# Crystals of space group R-3m that contain sulfur: lattice parameter a and density

The lattice parameter a and density shown here were obtained from TPSS calculations in VASP for 12 crystals of space group R-3m that contain sulfur. The mean atomic mass followed from the formula and was therefore not one of the calculated results.

| crystal | a (Å) | density (g/cm³) | mean atomic mass (u) |
|---|---|---|---|
| Pb2SeS | 4.295 | 7.79 | 131.36 |
| Hg2SeS | 4.001 | 9.35 | 128.05 |
| CsIrS2 | 3.753 | 6.15 | 97.31 |
| CdPbS2 | 4.051 | 6.79 | 95.93 |
| Sn2SeS | 4.190 | 5.57 | 87.11 |
| RbIrS2 | 3.731 | 5.59 | 85.45 |
| Cd2SeS | 3.957 | 6.36 | 83.96 |
| KBiS2 | 4.142 | 4.67 | 78.05 |
| Ge2SeS | 3.875 | 5.19 | 64.07 |
| Ni2SeS | 3.431 | 6.71 | 57.10 |
| KSbS2 | 4.057 | 3.52 | 56.24 |
| KYS2 | 4.047 | 3.05 | 48.03 |

Pb2SeS came out with the largest lattice parameter a, 4.295 Å, and Ni2SeS with the smallest lattice parameter a, 3.431 Å. I looked for a link between lattice parameter a and mean atomic mass but found none that was clear in these data. The lattice parameter a increased steadily along the series Ge2SeS 3.875 Å, Sn2SeS 4.190 Å, Pb2SeS 4.295 Å, in which one element moved down its group.